## Crystals of space group Amm2: minimum direct gap and lattice parameter b from calculation

Using PBEsol as implemented in ABINIT, we computed the minimum direct gap and lattice parameter b of 7 crystals of space group Amm2, and the table shows them side by side. The mean atomic mass column is read off the formula, not computed in the runs.

```
crystal    mean atomic mass (u)  minimum direct gap (eV)  b (Å)
NaTa2AgO6                  58.9                    2.260  5.570
PbTiO3                     60.6                    2.314  5.581
KNbO3                      36.0                    2.767  5.685
Ba2HfTiO6                  59.7                    3.101  5.803
RbNbO3                     45.3                    2.998  5.805
Ba2ZrTiO6                  51.0                    2.997  5.844
AlGa3P4                    45.0                    1.502  7.712
```

Of all the crystals listed, Ba2HfTiO6 has the largest minimum direct gap (3.101 eV) and AlGa3P4 the smallest minimum direct gap (1.502 eV). There is no obvious trend linking mean atomic mass to minimum direct gap among these crystals. RbNbO3 and AlGa3P4 have nearly the same mean atomic mass, 45.3 u and 45.0 u, yet their minimum direct gaps differ clearly: 2.998 eV against 1.502 eV.